# Calculated formation energy and density of states near the Fermi level of crystals that contain arsenic

Values of formation energy and density of states near the Fermi level were computed with LDA in GPAW for 8 crystals that contain arsenic. They are listed below. Unlike the other columns, the mean atomic mass is not calculated but taken from the formula.

```
crystal,mean atomic mass (u),formation energy (eV/atom),DOS within 0.2 eV of the Fermi level (states/eV per atom)
AlCuPbAs2 (Pmmm),89.5,0.225,0.4
Cs2CoAsI (Ima2),105.3,-0.524,0.7
B2AsN (P3m1),27.6,0.003,0.0
Na2NiAs2 (Cmcm),50.9,-0.368,0.2
Al2In2As3N (Pm),65.3,-0.340,0.1
RbKRe4As4 (C2/m),116.9,-0.051,0.5
CsPb4As3 (P4/mmm),148.3,-0.070,0.3
Cu3AuAs2 (P-4m2),89.6,0.101,0.3
```

The density of states near the Fermi level ranges from 0.0 states/eV per atom for B2AsN to 0.7 states/eV per atom for Cs2CoAsI. For most crystals in the table, a higher density of states near the Fermi level corresponds to a higher mean atomic mass. Cs2CoAsI has a higher density of states near the Fermi level than CsPb4As3 (0.7 states/eV per atom against 0.3 states/eV per atom), but its mean atomic mass is lower (105.3 u against 148.3 u).

Not all of these crystals are necessarily possible to make, and this is not shown by calculations of this kind. Some exist only on paper.